Computed volume per atom and density for crystals that contain fluorine

We calculate volume per atom and density for 8 crystals that contain fluorine with PBE, running VASP, and list the results below. The mean atomic mass is not a calculated result. It follows directly from the formula. PBE usually gives volumes slightly larger than measured, and so densities slightly too low.

| crystal | structure | volume per atom (Å³) | density (g/cm³) | mean atomic mass (u) |
|---|---|---|---|---|
| TaNb3F2 | R-3m | 20.79 | 6.6 | 82.94 |
| Lu2YF3 | P-4m2 | 20.27 | 6.8 | 82.64 |
| WF2 | CdI2 type | 13.59 | 9.0 | 73.95 |
| La2OF2 | P6_3/mmc | 19.15 | 5.8 | 66.36 |
| Y3F2 | Pmmm | 23.40 | 4.3 | 60.94 |
| ZrF | Cccm | 16.22 | 5.6 | 55.11 |
| NaGaF2 | P-3m1 | 15.13 | 3.6 | 32.68 |
| SiF7 | P-43m | 19.83 | 1.7 | 20.13 |

- The table shows the mean atomic mass mostly following the density: higher density, higher mean atomic mass.
- Compare WF2 with TaNb3F2: the density of WF2 is higher (9.0 g/cm³ against 6.6 g/cm³), and still its mean atomic mass is lower, at 73.95 u against 82.94 u.
- The larger volume per atom explains why TaNb3F2 is less dense than WF2 despite its heavier atoms. The volume per atom is 20.79 Å³ for TaNb3F2 and 13.59 Å³ for WF2, and density equals mean atomic mass over volume per atom.